### Crystals that contain magnesium: mean nearest-neighbour distance and band gap

Here we compare 9 crystals that contain magnesium by their mean nearest-neighbour distance and band gap. Every value comes from a PBEsol calculation in VASP 6.6.1.

```
crystal              mean nearest-neighbour distance (Å)  band gap (eV)
Mg11Co2 (I-43m)                                   2.7912           0.00
LiMgIn2 (F-43m)                                   3.0536           0.00
MgAl2AgAu2 (P-3m1)                                2.6882           0.00
MgCd2S3 (Immm)                                    2.6456           0.58
MgCd4Te3Se2 (I-4m2)                               2.7096           0.71
MgAg2SiS4 (I-42m)                                 2.2717           1.47
CaMgZnO3 (P3m1)                                   2.0062           1.79
Mg4SO3 (Pm-3m)                                    2.2673           3.71
Mg2BeB2O6 (Pnn2)                                  1.5367           5.71
```

Crystals with a larger band gap mostly have a smaller mean nearest-neighbour distance. With a band gap of 0.71 eV, MgCd4Te3Se2 outranks MgAl2AgAu2 at 0.00 eV. Its mean nearest-neighbour distance, however, comes out larger: 2.7096 Å for MgCd4Te3Se2 against 2.6882 Å for MgAl2AgAu2. The largest mean nearest-neighbour distance belongs to LiMgIn2 (3.0536 Å) and the smallest to Mg2BeB2O6 (1.5367 Å).